# Density and volume per atom of crystals of space group P6_3/mmc

In the table, 14 crystals of space group P6_3/mmc are given with their density and volume per atom, which were obtained from r2SCAN calculations in VASP 6.6.1.

| crystal | density (g/cm³) | volume per atom (Å³) |
|---|---|---|
| Mg3Al | 2.025 | 20.477 |
| LiAl3 | 2.287 | 15.954 |
| RbMgCl3 | 2.710 | 26.482 |
| Li2MgCd | 2.937 | 21.285 |
| LiNbS2 | 4.262 | 15.972 |
| RbNbBr3 | 4.601 | 30.175 |
| YFeO3 | 5.063 | 12.644 |
| Zr2TiN | 6.031 | 16.818 |
| GaCuO2 | 6.261 | 10.958 |
| InC | 6.476 | 16.261 |
| CdSiPb | 8.127 | 23.683 |
| ThMn2 | 9.294 | 20.363 |
| Ta3Al | 13.471 | 17.560 |
| HfOs2 | 18.772 | 16.481 |

The volume per atom cannot be told from the density here, since no clear relation between the two is found. Densities follow from two quantities: the mean atomic mass in u and the volume per atom in Å³. The first is divided by the second, and the quotient times 1.6605 is the density in g/cm³. Among the listed crystals, the volume per atom is largest for RbNbBr3, at 30.175 Å³, and smallest for GaCuO2, at 10.958 Å³.